# Density and effective hole mass in crystals of space group I-4

What follows is a table of 14 crystals of space group I-4. For each, the density and effective hole mass come from calculations with r2SCAN, carried out in the unnamed code.

```
crystal      density (g/cm³)  hole mass (mₑ)
CuAu2PS4                6.54            0.71
AlGaAu2S4               6.12            0.47
GaCu2BSe4               5.63            0.42
AlGaCuAgTe4             5.58            0.19
YV2InO8                 5.28            2.38
Cd2SiGeAs4              5.28            0.11
Zn2SiGeAs4              5.01            0.16
MgGa2Te4                4.90            0.34
LaLuNb2S8               4.44            0.96
CaMgGaAgSe4             4.19            2.00
LiIn2CuS4               4.06            0.59
CaCdSn2P4               3.91            0.33
Be2SiSnP4               3.29            0.27
CaMgAlAgS4              2.86            1.88
```

Among these crystals, no consistent link between the effective hole mass and the density stands out. On average, the density is 3.65 g/cm³ for the 3 crystals that contain calcium and 5.10 g/cm³ for the remaining ones. The density ranges from 2.86 g/cm³ for CaMgAlAgS4 up to 6.54 g/cm³ for CuAu2PS4.